Using GPAW with PBEsol, the lattice parameter a and density were computed for 6 crystals of space group P4_2/mmc that contain sulfur. The table below summarises the results. The mean atomic mass did not come from the calculations. It was obtained directly from the formula of each crystal.

| crystal | a (Å) | mean atomic mass (u) | density (g/cm³) |
|---|---|---|---|
| NiS | 3.27 | 45 | 4.929 |
| CuS | 3.44 | 48 | 4.520 |
| PtS | 3.48 | 114 | 10.277 |
| PdS | 3.48 | 69 | 6.229 |
| SnS | 3.60 | 75 | 4.933 |
| PbS | 3.92 | 120 | 6.524 |

The lattice parameter a ranged from 3.27 Å for NiS to 3.92 Å for PbS. Crystals with a higher mean atomic mass tended to have a larger lattice parameter a as well. One exception was PtS, whose mean atomic mass of 114 u was higher than the 75 u of SnS, while its lattice parameter a, 3.48 Å, was smaller than that of SnS, 3.60 Å.